The table below gives the gap between filled and empty levels and maximum atomic spin moment for 6 point defects in crystals that contain sulfur. All numbers come from HSE06 calculations run in the unnamed code. A relaxation with r2SCAN+rVV10 was done first. The calculations here use the resulting structures.

| crystal | crystal structure | defect | gap between filled and empty levels (eV) | max. spin moment of an atom (μB) |
|---|---|---|---|---|
| PtS2 | CdI2 type | Bi-doped, cell of 27 atoms | 0.590 | 0.109 |
| ZrS2 | CdI2 type | W-doped, cell of 27 atoms | 0.370 | 1.205 |
| HfS2 | CdI2 type | Mn-doped, cell of 27 atoms | 1.068 | 3.488 |
| PdGeS3 | C2/m | Bi-doped, cell of 30 atoms | 0.739 | 0.297 |
| WMo3Te7S | Cm | Bi-doped, cell of 48 atoms | 0.394 | 0.546 |
| SnS2 | CdI2 type | Cu-doped, cell of 27 atoms | 0.000 | 0.356 |

The gap between filled and empty levels ranges from 0.000 eV for Cu-doped SnS2 to 1.068 eV for Mn-doped HfS2. Knowing the gap between filled and empty levels of a crystal in this table does not help much to guess its maximum atomic spin moment.